This page collects calculated mean nearest-neighbour distance and density for 12 crystals of space group I4/m. The calculations used MACE-MPA-0 in MACE. The column for mean atomic mass comes from the formula alone.

```
crystal    mean nearest-neighbour distance (Å)  density (g/cm³)  mean atomic mass (u)
Ti5Te4                                    2.81            6.359                  83.3
Sr2CaWO6                                  2.12            5.720                  49.5
Sr2NbSnO6                                 2.18            5.830                  48.3
Sr2ZnTeO6                                 2.11            5.863                  46.4
Ca2NiWO6                                  2.05            5.745                  41.9
Sr2ZrTiO6                                 2.13            5.116                  41.0
K4NaCl5                                   3.03            1.913                  35.7
YSc4N5                                    2.23            4.594                  33.9
Al4Ni                                     2.68            3.822                  33.3
Ca2ZrTiO6                                 2.08            4.163                  31.5
Sc5PN4                                    2.19            4.016                  31.2
Mg2ZrTiO6                                 2.03            3.988                  28.4
```

The mean nearest-neighbour distance ranges from 2.03 Å for Mg2ZrTiO6 to 3.03 Å for K4NaCl5. We see no clear pattern between mean atomic mass and mean nearest-neighbour distance in this set.

YSc4N5 has a mean atomic mass of 33.9 u and Al4Ni one of 33.3 u. Their mean nearest-neighbour distance values, 2.23 Å and 2.68 Å, lie well apart. In the series Mg2ZrTiO6 2.03 Å, Ca2ZrTiO6 2.08 Å, Sr2ZrTiO6 2.13 Å, each heavier element gives a larger value of mean nearest-neighbour distance.